### Calculated band gap on the k-point mesh and volume per atom of crystals that contain calcium

The values in the table come from PBE+U calculations in VASP 6.6.1 and give the band gap on the k-point mesh and volume per atom of 15 crystals that contain calcium. Gaps under 0.1 eV are given as zero.

| crystal | structure | gap on the k-point mesh (eV) | volume per atom (Å³) |
|---|---|---|---|
| CaCrRhO4 | P2_12_12_1 | 0.13 | 13.24 |
| Ca2ScCoO5 | Ima2 | 1.65 | 13.32 |
| Ca4Co2O7 | Cmce | 1.06 | 12.90 |
| CaCo2B2O7 | R3c | 0.32 | 14.22 |
| CaVOF4 | Fdd2 | 2.63 | 15.37 |
| CaMnF5 | C2/c | 2.16 | 15.09 |
| Ca3GdAl8 | R3m | 0.00 | 21.21 |
| Ca2MnGe2O7 | P-42_1m | 2.27 | 14.68 |
| Ca3FeF8 | Cmcm | 3.96 | 15.35 |
| Ca4Cr3MoO12 | P1 | 0.71 | 11.48 |
| CaVCu2F8 | I-4 | 0.00 | 12.30 |
| CaMn3Si4O12 | Im-3 | 3.41 | 9.05 |
| Ca2MnGeO5 | Cm | 1.77 | 14.06 |
| NaCaCoF6 | C2/c | 2.12 | 13.89 |
| Ca4Ni6WO16 | Fmm2 | 1.82 | 16.68 |

The volume per atom ranges from 9.05 Å³ for CaMn3Si4O12 to 21.21 Å³ for Ca3GdAl8. Across the table, the band gap on the k-point mesh gives no clear indication of the volume per atom.